Crystals of space group Pmc2_1 compared by density of states near the Fermi level, mean nearest-neighbour distance and formation energy

We calculated the density of states near the Fermi level, mean nearest-neighbour distance and formation energy of 9 crystals of space group Pmc2_1 with r2SCAN, running the calculations in VASP 6.6.1. The table gathers the results.

\begin{tabular}{lrrr}
\hline
crystal & DOS within 0.2 eV of the Fermi level (states/eV per atom) & mean nearest-neighbour distance (Å) & formation energy (eV/atom) \\
\hline
NbWSi2 & 0.60 & 2.5136 & -0.26 \\
HfWSi2 & 0.58 & 2.5236 & -0.31 \\
CoPdSi2 & 0.27 & 2.2991 & -0.48 \\
NiPdSi2 & 0.27 & 2.3272 & -0.48 \\
Ta2SiGe & 0.59 & 2.5623 & -0.21 \\
CoNiSi2 & 0.31 & 2.2591 & -0.46 \\
NiPdGe2 & 0.30 & 2.3962 & -0.34 \\
TaWSi2 & 0.54 & 2.5078 & -0.18 \\
CoPtSi2 & 0.20 & 2.2883 & -0.60 \\
\hline
\end{tabular}

Scanning the formation energy column, you will find the largest value for TaWSi2, at -0.18 eV/atom, and the smallest for CoPtSi2, at -0.60 eV/atom. As a rough rule, crystals with a higher density of states near the Fermi level also tend to have a higher formation energy.

The trend breaks for NbWSi2 and TaWSi2: NbWSi2 has a higher density of states near the Fermi level (0.60 states/eV per atom, against 0.54 states/eV per atom for TaWSi2), but the formation energy of NbWSi2 is lower, at -0.26 eV/atom against -0.18 eV/atom. The 3 crystals that contain cobalt have a mean formation energy of -0.51 eV/atom. For the others the mean is -0.30 eV/atom.